The following electron affinity, band gap, ionisation energy and surface energy values were obtained from VASP calculations with LDA. The set comprised 17 films with (11-20) faces.

\begin{tabular}{lrrrrrr}
\hline
crystal & crystal structure & film & electron affinity (eV) & band gap (eV) & ionisation energy (eV) & surface energy (J/m²) \\
\hline
InAlN2(11-20) & P3m1 & 4.9 Å & 4.7 & 0.7 & 5.4 & 1.85 \\
LuScO3(11-20) & P3m1 & 6.9 Å & 2.1 & 3.0 & 5.0 & 1.79 \\
ZnSiN2(11-20) & R3m & 4.5 Å & 4.8 & 1.0 & 5.8 & 1.76 \\
MgZn3O4(11-20) & P3m1 & 8.0 Å & 4.4 & 1.7 & 6.1 & 1.35 \\
InGaZnO4(11-20) & R3m & 6.6 Å & 4.9 & 1.7 & 6.6 & 1.29 \\
YAlO3(11-20) & P3m1 & 8.3 Å & 2.2 & 2.3 & 4.5 & 1.16 \\
InCuO2(11-20) & P6\_3/mmc & 4.9 Å & 4.6 & 0.3 & 4.9 & 1.13 \\
AlGa4P5(11-20) & R3m & 5.7 Å & 5.3 & 0.3 & 5.6 & 1.07 \\
CaBe2As2(11-20) & P-3m1 & 5.7 Å & 3.7 & 0.7 & 4.4 & 0.93 \\
Al2AsP(11-20) & P3m1 & 3.9 Å & 4.0 & 2.0 & 6.0 & 0.79 \\
In3AsP2(11-20) & P3m1 & 6.3 Å & 4.9 & 0.4 & 5.3 & 0.76 \\
ZnSiAsP(11-20) & R3m & 3.8 Å & 4.5 & 1.4 & 5.9 & 0.69 \\
AlGaSbAs(11-20) & P3m1 & 6.2 Å & 4.9 & 0.4 & 5.3 & 0.69 \\
CaZn2Sb2(11-20) & P-3m1 & 8.7 Å & 3.5 & 0.6 & 4.2 & 0.62 \\
ZnCdSe2(11-20) & R3m & 6.1 Å & 4.2 & 1.6 & 5.8 & 0.46 \\
Zn2TeSe(11-20) & P3m1 & 6.1 Å & 3.8 & 2.0 & 5.8 & 0.40 \\
Ga3As2N(11-20) & P3m1 & 3.7 Å & 3.7 & 2.1 & 5.7 & 0.35 \\
\hline
\end{tabular}

AlGa4P5(11-20) came out with the largest electron affinity, 5.3 eV. At the other end, LuScO3(11-20) gave 2.1 eV. Crystals with a larger electron affinity generally had a smaller band gap. The trend did not hold for InGaZnO4(11-20) compared with CaZn2Sb2(11-20). Although InGaZnO4(11-20) had the larger electron affinity (4.9 eV versus 3.5 eV), its band gap (1.7 eV) was larger than that of CaZn2Sb2(11-20) (0.6 eV). A mean electron affinity of 4.8 eV was found for the 4 crystals that contain indium, compared with 3.9 eV for the remainder.